Calculated ionisation energy, minimum direct gap and electron affinity for films with (11-20) faces

The table below lists the ionisation energy, minimum direct gap and electron affinity of 13 films with (11-20) faces, all calculated with PBE+D3 in SIESTA 5.4.2. The geometries used here were relaxed with PBE first.

| crystal | crystal structure | film | ionisation energy (eV) | minimum direct gap (eV) | electron affinity (eV) |
|---|---|---|---|---|---|
| AlGaO3(11-20) | R3c | 7.4 Å | 7.0 | 2.11 | 4.891 |
| InGaZnO4(11-20) | R3m | 6.7 Å | 6.3 | 1.63 | 4.743 |
| Al2AsP(11-20) | R3m | 4.0 Å | 5.7 | 2.20 | 3.526 |
| AlInP2(11-20) | R3m | 8.1 Å | 5.4 | 1.77 | 3.921 |
| ZnHgTeS(11-20) | R3m | 8.6 Å | 5.4 | 1.37 | 4.011 |
| AlN(11-20) | wurtzite | 4.7 Å | 5.3 | 2.07 | 3.257 |
| Al2InN3(11-20) | P3m1 | 6.5 Å | 5.3 | 1.28 | 3.985 |
| Ga5As3P2(11-20) | R3m | 4.0 Å | 5.2 | 1.99 | 3.462 |
| AlInAs2(11-20) | R3m | 8.4 Å | 5.1 | 1.36 | 3.792 |
| AlIn4As4P(11-20) | R3m | 6.4 Å | 5.0 | 0.78 | 4.407 |
| AlCuNCl(11-20) | P3m1 | 4.9 Å | 4.9 | 1.10 | 3.897 |
| Al2Ga2InSb5(11-20) | R3m | 8.9 Å | 4.6 | 1.08 | 3.717 |
| NaGeN(11-20) | P6_3mc | 9.3 Å | 2.9 | 1.01 | 1.890 |

Al2AsP(11-20) has the largest minimum direct gap in the table at 2.20 eV, and AlIn4As4P(11-20) the smallest at 0.78 eV. Crystals with a higher ionisation energy mostly have a larger minimum direct gap as well, though not in every case. InGaZnO4(11-20) and AlN(11-20) go against this. InGaZnO4(11-20) has the higher ionisation energy of the two (6.3 eV against 5.3 eV), yet its minimum direct gap is smaller: 1.63 eV against 2.07 eV. A further exception: ZnHgTeS(11-20) has a higher ionisation energy than Ga5As3P2(11-20) (5.4 eV and 5.2 eV), and still its minimum direct gap of 1.37 eV is smaller than the 1.99 eV of Ga5As3P2(11-20). Look at AlInAs2(11-20) and AlIn4As4P(11-20): ionisation energy of 5.1 eV and 5.0 eV, nearly equal, minimum direct gap of 1.36 eV and 0.78 eV, clearly not.